**Density of states near the Fermi level and work function of films with (001) faces: calculated values**

The table lists the density of states near the Fermi level and work function of 18 films with (001) faces, which I calculated with PBEsol in GPAW 26.7.0. I used structures that had been relaxed beforehand with PBE.

```json
[
  {"crystal": "Al6Co(001)", "crystal structure": "C2/m", "film": "6.3 Å", "DOS within 0.2 eV of the Fermi level (states/eV per atom)": 0.5, "work function (eV)": 4.101},
  {"crystal": "W2MoSi6(001)", "crystal structure": "Fmmm", "film": "13.7 Å", "DOS within 0.2 eV of the Fermi level (states/eV per atom)": 0.4, "work function (eV)": 4.402},
  {"crystal": "Fe2NiO3(001)", "crystal structure": "–", "film": "13 Å, Fe at the surface", "DOS within 0.2 eV of the Fermi level (states/eV per atom)": 0.7, "work function (eV)": 3.975},
  {"crystal": "Ta2NbSi6(001)", "crystal structure": "C222", "film": "13.2 Å", "DOS within 0.2 eV of the Fermi level (states/eV per atom)": 0.7, "work function (eV)": 4.272},
  {"crystal": "NiSi(001)", "crystal structure": "P2_13", "film": "11.3 Å", "DOS within 0.2 eV of the Fermi level (states/eV per atom)": 0.4, "work function (eV)": 4.777},
  {"crystal": "Fe3Co2(001)", "crystal structure": "–", "film": "9 Å, Co at the surface", "DOS within 0.2 eV of the Fermi level (states/eV per atom)": 1.5, "work function (eV)": 4.086},
  {"crystal": "NbW2(001)", "crystal structure": "I4/mmm", "film": "19.4 Å", "DOS within 0.2 eV of the Fermi level (states/eV per atom)": 1.0, "work function (eV)": 4.167},
  {"crystal": "In5As3P2(001)", "crystal structure": "–", "film": "14 Å, P at the surface", "DOS within 0.2 eV of the Fermi level (states/eV per atom)": 0.7, "work function (eV)": 4.606},
  {"crystal": "Co(001)", "crystal structure": "Fd-3m", "film": "4.3 Å", "DOS within 0.2 eV of the Fermi level (states/eV per atom)": 1.4, "work function (eV)": 3.284},
  {"crystal": "Ti2FeS4(001)", "crystal structure": "C2/m", "film": "10.5 Å", "DOS within 0.2 eV of the Fermi level (states/eV per atom)": 0.8, "work function (eV)": 4.692},
  {"crystal": "Pd2Pt(001)", "crystal structure": "I4/mmm", "film": "11.9 Å", "DOS within 0.2 eV of the Fermi level (states/eV per atom)": 2.1, "work function (eV)": 5.175},
  {"crystal": "HfC(001)", "crystal structure": "rock salt", "film": "11.6 Å", "DOS within 0.2 eV of the Fermi level (states/eV per atom)": 0.1, "work function (eV)": 4.261},
  {"crystal": "LiO2(001)", "crystal structure": "Pnnm", "film": "3.9 Å", "DOS within 0.2 eV of the Fermi level (states/eV per atom)": 0.6, "work function (eV)": 4.219},
  {"crystal": "NbC(001)", "crystal structure": "–", "film": "11 Å, Nb at the surface", "DOS within 0.2 eV of the Fermi level (states/eV per atom)": 0.4, "work function (eV)": 3.782},
  {"crystal": "Te(001)", "crystal structure": "Pm-3m", "film": "9.6 Å", "DOS within 0.2 eV of the Fermi level (states/eV per atom)": 0.7, "work function (eV)": 4.536},
  {"crystal": "Fe3Cu2(001)", "crystal structure": "–", "film": "9 Å, Cu at the surface", "DOS within 0.2 eV of the Fermi level (states/eV per atom)": 0.8, "work function (eV)": 4.290},
  {"crystal": "Mg(001)", "crystal structure": "fcc", "film": "6.8 Å", "DOS within 0.2 eV of the Fermi level (states/eV per atom)": 0.6, "work function (eV)": 3.445},
  {"crystal": "WSiGe(001)", "crystal structure": "Cmcm", "film": "11.6 Å", "DOS within 0.2 eV of the Fermi level (states/eV per atom)": 0.6, "work function (eV)": 4.484}
]
```

- I find no clear link between the density of states near the Fermi level and the work function in this set.
- The 3 crystals that contain cobalt have a mean work function of 3.824 eV, the others one of 4.339 eV.
- The largest work function I found is that of Pd2Pt(001) (5.175 eV). The smallest work function is that of Co(001) (3.284 eV).